The table lists the formation energy, mean nearest-neighbour distance and density of 11 crystals that contain zirconium, calculated with SevenNet-0 in SevenNet 0.13.0.

```
crystal                    formation energy (eV/atom)  mean nearest-neighbour distance (Å)  density (g/cm³)
ZrTaNbO6 (P3m1)                               −2.6976                                2.132              7.9
Zr2HfTiO8 (P-1)                               −3.3084                                2.032              5.9
Zr3TiN4 (Pm-3m)                               −1.6912                                2.275              6.7
Zr2Fe (I4/mcm)                                −0.1533                                2.714              7.0
ZrSnPb2O6 (P4/mmm)                            −1.9146                                2.238              8.3
Zr2HfSiO8 (Pmm2)                              −2.9393                                2.006              6.6
PbZrO3 (cubic perovskite)                     −2.4107                                2.279              7.7
Zr4CN3 (Cmmm)                                 −1.5376                                2.315              6.9
ZrAl3 (I4/mmm)                                −0.4924                                2.837              4.1
MgZrO3 (I4/mcm)                               −2.7111                                2.137              4.2
ZrNiGe2 (Pmn2_1)                              −0.4917                                2.497              7.4
```

ZrSnPb2O6 has the highest density in the table (8.3 g/cm³), and ZrAl3 has the lowest density (4.1 g/cm³). There is no clear relation between formation energy and density in this table. A similar formation energy does not imply a similar density: ZrTaNbO6 has −2.6976 eV/atom and 7.9 g/cm³, MgZrO3 has −2.7111 eV/atom and 4.2 g/cm³.